**Calculated change in volume per atom and distance to the site's neighbours for point defects in crystals that contain antimony**

Below are 12 point defects in crystals that contain antimony, each with its change in volume per atom and distance to the site's neighbours as calculated with PBE in CP2K 2026.2.

| crystal | crystal structure | defect | change in volume (%) | mean distance to neighbours (Å) |
|---|---|---|---|---|
| LaCuSbO | P4/nmm | 12.5% Ge | -2.32 | 2.4284 |
| GaInSb2 | P-4m2 | Zn-doped, cell of 32 atoms | -0.43 | 2.6992 |
| CaZn2Sb2 | P-3m1 | Sr-doped, cell of 30 atoms | 1.16 | 3.3201 |
| AlInSbAs | Pmm2 | 12.5% Cd | 1.08 | 2.7531 |
| Al2Ga2InSb5 | R3m | 20% Ge | -4.03 | 2.5811 |
| TaNb5Sb6 | Cm | 16.7% Si | -3.65 | 2.6217 |
| GaSb | zinc blende | Sn-doped, cell of 32 atoms | -0.03 | 2.6597 |
| KHgSb | P-6m2 | In-doped, cell of 24 atoms | 1.15 | 2.8544 |
| GaInSbAs | P3m1 | Sn-doped, cell of 36 atoms | 0.02 | 2.7143 |
| La4BiSb3 | Pm-3m | S-doped, cell of 32 atoms | -2.16 | 3.1575 |
| Sb | C2/m | 12.5% Sn, −1% biaxial strain in the (10-10) plane | -1.13 | 3.0055 |
| LaSbTe | Cmme | Pb-doped, +0.8% biaxial strain in the (110) plane, cell of 24 atoms | 0.39 | 3.3570 |

Crystals with a larger change in volume per atom mostly have a larger distance to the site's neighbours too. Sn-doped GaInSbAs and S-doped La4BiSb3 go against this. Sn-doped GaInSbAs has the larger change in volume per atom, 0.02 % to -2.16 %, while its distance to the site's neighbours of 2.7143 Å is smaller than the 3.1575 Å of S-doped La4BiSb3. The change in volume per atom ranges from -4.03 % for Al2Ga2InSb5 with 20% Ge up to 1.16 % for Sr-doped CaZn2Sb2.